Calculated work function and density of states near the Fermi level for films with (001) faces

For each of 9 films with (001) faces, the table gives the work function and density of states near the Fermi level as calculated with PBE in PySCF. The crystal structures had been relaxed beforehand with PBEsol.

| crystal | crystal structure | film | work function (eV) | DOS within 0.2 eV of the Fermi level (states/eV per atom) |
|---|---|---|---|---|
| WP(001) | Pnma | 9.3 Å | 4.946 | 0.530 |
| Ag(001) | fcc | 6.2 Å | 4.316 | 0.340 |
| MoGe2(001) | I4/mmm | 8.2 Å | 4.536 | 0.687 |
| Ti(001) | fcc | 14.2 Å | 3.784 | 1.889 |
| HoN(001) | rock salt | 4.8 Å | 1.841 | 2.096 |
| HfSi2(001) | Cmcm | 9.1 Å | 4.467 | 0.341 |
| NbPSe(001) | Immm | 6.2 Å | 5.027 | 0.522 |
| PrN(001) | rock salt | 5.0 Å | 1.774 | 2.395 |
| Hf2Ag(001) | I4/mmm | 17.7 Å | 3.879 | 1.062 |

As a tendency, a higher density of states near the Fermi level goes with a smaller work function. For WP(001) and Ag(001) the order is different: WP(001) has the higher density of states near the Fermi level (0.530 states/eV per atom versus 0.340 states/eV per atom), while its work function (4.946 eV) is larger than that of Ag(001) (4.316 eV).